This table gives calculated volume per atom and elastic constant C12 for 17 crystals of space group P3m1. The method is MACE-MPA-0, and the program is MACE 0.3.16.

| crystal | volume per atom (Å³) | C12 (GPa) |
|---|---|---|
| Ta4NbVC2N4 | 10.744 | 241.9 |
| MgTiN2 | 11.118 | 240.9 |
| Ti4W3MoC4N4 | 10.117 | 194.3 |
| HfMoN | 13.397 | 147.7 |
| LaSc3O6 | 12.617 | 141.4 |
| LaGdO3 | 15.515 | 127.8 |
| TiAlN2 | 11.274 | 126.0 |
| AlNiRh | 13.036 | 110.4 |
| MoSi4C5 | 10.967 | 101.2 |
| GaInN2 | 13.830 | 71.0 |
| GaAlP2 | 20.939 | 64.5 |
| CrCoTeSe | 18.265 | 63.0 |
| SiGePbC | 19.970 | 47.9 |
| Mg3Cd5SeS7 | 25.578 | 44.8 |
| EuZnCdP2 | 21.727 | 40.5 |
| Mg6TeS5 | 24.942 | 39.1 |
| Zn2HgSeS2 | 23.388 | 33.5 |

There is a tendency for the volume per atom to be smaller in crystals whose elastic constant C12 is higher. Compare HfMoN with MoSi4C5: a higher elastic constant C12 for HfMoN (147.7 GPa against 101.2 GPa) comes with a larger volume per atom (13.397 Å³ against 10.967 Å³).